For 6 crystals that contain titanium, the table gives density of states near the Fermi level and formation energy. The values come from PBE calculations run in Quantum ESPRESSO 7.5.

\begin{tabular}{lrr}
\hline
crystal & DOS within 0.2 eV of the Fermi level (states/eV per atom) & formation energy (eV/atom) \\
\hline
TiWO5 (Pm) & 0.07 & -2.4194 \\
TiAlInCu (P4mm) & 0.57 & -0.1749 \\
ZrTi4N5 (I4/m) & 0.43 & -1.7048 \\
HfTi3Si4 (Pmm2) & 0.55 & -0.4913 \\
Ti3PtSi4 (Pm) & 0.64 & -0.5882 \\
Hf2TiMoN4 (P4mm) & 0.49 & -1.3183 \\
\hline
\end{tabular}

Formation energy ranges from -2.4194 eV/atom for TiWO5 up to -0.1749 eV/atom for TiAlInCu. On the whole, density of states near the Fermi level follows formation energy: where the formation energy is higher, the density of states near the Fermi level tends to be higher. The trend does not hold for TiAlInCu and Ti3PtSi4. Although the formation energy of TiAlInCu is higher (-0.1749 eV/atom versus -0.5882 eV/atom), its density of states near the Fermi level is lower (0.57 states/eV per atom versus 0.64 states/eV per atom).